Calculated transverse speed of sound and maximum zone-centre phonon frequency without LO shift of crystals of space group Cm

Here we look at 15 crystals of space group Cm. For each one, PET-MAD-S 1.6 calculations in UPET 0.3.1 gave the transverse speed of sound and maximum zone-centre phonon frequency without LO shift shown in the table.

| crystal | transverse speed of sound (km/s) | max. phonon at Γ, no LO shift (cm⁻¹) |
|---|---|---|
| ScAl3In4N8 | 3.659 | 734.6 |
| Al5SbAs3P | 3.269 | 401.6 |
| TaW2Mo2 | 2.573 | 227.6 |
| Cd4TeS3 | 1.689 | 283.5 |
| GaIn2As2P | 2.482 | 334.6 |
| ZrWN | 3.047 | 620.5 |
| TaNbMo3 | 2.659 | 226.5 |
| AlGaIn4N6 | 3.385 | 668.7 |
| GaGeSn2 | 1.776 | 165.9 |
| B6AsP5 | 6.648 | 795.2 |
| GaB3P4 | 5.668 | 762.5 |
| Si8GeC3 | 4.430 | 786.6 |
| Zr5HfC3N3 | 4.195 | 682.4 |
| Ga5BP6 | 3.869 | 591.9 |
| Cd7Te5SeS | 1.521 | 249.8 |

In most cases a crystal with a higher transverse speed of sound than another also has a higher maximum zone-centre phonon frequency without LO shift. Not every pair follows this. For TaNbMo3 and Cd4TeS3 the transverse speed of sound is 2.659 km/s and 1.689 km/s, and the maximum zone-centre phonon frequency without LO shift is 226.5 cm⁻¹ and 283.5 cm⁻¹, so TaNbMo3 has the higher transverse speed of sound but the lower maximum zone-centre phonon frequency without LO shift.